The maximum shift of a host atom, outward shift of the neighbours and density of states near the Fermi level shown in the table for 12 point defects in crystals that contain silicon are not measured but computed, using PBEsol as implemented in the unnamed code.

```
crystal     crystal structure                                                                  defect  max. shift of a host atom (Å)  mean outward shift of neighbours (Å)  DOS within 0.4 eV of the Fermi level (states/eV per atom)
UOs2Si2                I4/mmm                                            Si vacancy, cell of 29 atoms                           0.50                                 -0.26                                                      1.219
SiGe2Sn                  P3m1                       Si-on-Ge antisite (site 4 of 4), cell of 32 atoms                           0.04                                 -0.04                                                      0.198
Si3Ge3SnC                Pmm2                    Ge vacancy (next to 2 Si and 2 Sn), cell of 31 atoms                           1.62                                 -0.43                                                      0.218
Si2Ge3C                  P3m1                       Si-on-Ge antisite (next to 1 C), cell of 54 atoms                           0.06                                 -0.04                                                      0.135
TiSi2                    Cmcm                                            Ti vacancy, cell of 29 atoms                           0.17                                 -0.09                                                      0.287
Ti3PtSi4                   Pm                                            Pt vacancy, cell of 31 atoms                           0.86                                 -0.22                                                      0.587
VSiC2                    P3m1                               C vacancy (site 4 of 6), cell of 47 atoms                           0.42                                 -0.18                                                      0.436
Ti3NbSi3Ge                 Pm                              Si vacancy (site 2 of 3), cell of 31 atoms                           0.11                                 -0.03                                                      0.667
ThLaPt4Si4               Cmmm                              Si vacancy (site 2 of 2), cell of 29 atoms                           0.21                                  0.00                                                      0.549
BaPtSi3                  I4mm                       Pt-on-Si antisite (5-fold site), cell of 25 atoms                           0.10                                  0.06                                                      0.322
WMoSi2Ge2                Amm2  Ge-on-Si antisite (next to 3 Ge, 3 Mo, 2 Si and 2 W), cell of 36 atoms                           0.03                                  0.02                                                      0.193
ThOsSi3                  I4mm                                            Os vacancy, cell of 24 atoms                           0.22                                 -0.19                                                      0.420
```

A general trend links the two properties, in that a larger outward shift of the neighbours usually comes with a smaller maximum shift of a host atom. A counterexample is provided by the Si vacancy in ThLaPt4Si4, whose outward shift of the neighbours of 0.00 Å is larger than the -0.04 Å of the Si-on-Ge antisite in SiGe2Sn, while its maximum shift of a host atom (0.21 Å) is nevertheless larger than the 0.04 Å of the Si-on-Ge antisite in SiGe2Sn. If we separate out the 3 crystals that contain carbon, their mean maximum shift of a host atom is 0.70 Å, while the others average 0.25 Å. The Ge vacancy in Si3Ge3SnC stands out with a maximum shift of a host atom of 1.62 Å, the largest in the table, while the maximum shift of a host atom of the Ge-on-Si antisite in WMoSi2Ge2, at 0.03 Å, is the smallest.